For 7 crystals that contain nickel, I calculated the minimum optical phonon frequency, formation energy, density and maximum zone-centre phonon frequency without LO shift with PBEsol as implemented in GPAW 26.7.0. The results are collected in the following table.

```
crystal,min. optical phonon at Γ (cm⁻¹),formation energy (eV/atom),density (g/cm³),"max. phonon at Γ, no LO shift (cm⁻¹)"
NiSi2 (fluorite),311.2,-0.4424,4.836,330.74
TiNiSb (half-Heusler),215.4,-0.5503,7.512,230.82
Ni3Si (Cu3Au type),208.7,-0.5219,8.142,338.61
Ni2ReSi (Heusler),163.4,0.0632,11.642,243.60
ZnNi3C (Pm-3m),147.3,-0.0894,8.146,646.07
Ni2BiAs (P-6m2),117.8,-0.1344,10.171,267.67
Ni2Rh (CdI2 type),115.2,0.0748,10.358,283.92
```

There is a general tendency for the formation energy to be higher when the density is higher. For TiNiSb and NiSi2, the trend is reversed: TiNiSb has the higher density of the two (7.512 g/cm³ and 4.836 g/cm³), but the formation energy of TiNiSb (-0.5503 eV/atom) is lower than that of NiSi2 (-0.4424 eV/atom). The density of Ni3Si (8.142 g/cm³) is close to that of ZnNi3C (8.146 g/cm³), whereas the formation energy is -0.5219 eV/atom for Ni3Si and -0.0894 eV/atom for ZnNi3C. The lowest density in this set is that of NiSi2 (4.836 g/cm³), and the highest is that of Ni2ReSi (11.642 g/cm³).